For 9 crystals that contain silicon, the volume per atom, bulk modulus and formation energy were calculated with PET-OMAD-S, using UPET 0.3.1. The results are given in the following table.

```
crystal,structure,volume per atom (Å³),bulk modulus (GPa),formation energy (eV/atom)
VW3Si6Ge2,C2/m,13.571,199,-0.354
PdPtSi2,Pmc2_1,14.713,171,-0.682
PdSi,NiAs type,15.383,158,-0.472
Pt8Si3Ge,P4/mmm,15.552,211,-0.655
ZrPtSi2,Pmc2_1,16.229,146,-0.680
Si2Sn,Cm,24.350,66,0.117
La2ZnSi,Amm2,25.512,57,-0.549
Si3GeSnPb3,Cm,29.151,46,0.316
SiGe5Pb4,Imm2,29.292,45,0.256
```

The bulk modulus was highest for Pt8Si3Ge, at 211 GPa, and lowest for SiGe5Pb4, at 45 GPa. On the whole, the volume per atom decreased as the bulk modulus increased, so that crystals with a higher bulk modulus mostly had a smaller volume per atom.

An exception to this tendency was Pt8Si3Ge: its bulk modulus was higher than that of PdPtSi2 (211 GPa against 171 GPa), yet its volume per atom was larger (15.552 Å³ against 14.713 Å³). Among the crystals in the table, 3 contain platinum. Their mean bulk modulus was 176 GPa, while that of the others was 95 GPa.